## Calculated minimum direct gaps of crystals that contain aluminium

For 10 crystals that contain aluminium we calculated the minimum direct gaps with r2SCAN in the unnamed plane-wave code. The values are set out in the following table. The geometries used here are those obtained from an earlier relaxation with PBEsol. The mean atomic mass is derived from the formula, not from the calculations.

| crystal | mean atomic mass (u) | minimum direct gap (eV) |
|---|---|---|
| La2LuAlO6 (Pm) | 58 | 3.8 |
| Al2GaN3 (Cmc2_1) | 28 | 3.9 |
| AlGa4As5 (R3m) | 68 | 1.2 |
| AlGaO3 (Cm) | 29 | 4.1 |
| ScAlO3 (R-3c) | 24 | 4.5 |
| AlGa4N5 (R3m) | 38 | 2.5 |
| AlGa4P5 (R3m) | 46 | 2.2 |
| AlGa4Sb5 (R3m) | 91 | 0.6 |
| Al3Ga2SbAs4 (R3m) | 64 | 0.5 |
| AlGaCu2Se4 (I-4) | 67 | 1.0 |

Of the crystals listed, ScAlO3 has the largest minimum direct gap (4.5 eV) and Al3Ga2SbAs4 the smallest (0.5 eV). There is a general tendency for the mean atomic mass to be lower where the minimum direct gap is larger. This does not hold for every pair. AlGa4As5 has the larger minimum direct gap (1.2 eV against 0.5 eV for Al3Ga2SbAs4), yet its mean atomic mass is higher: 68 u against 64 u.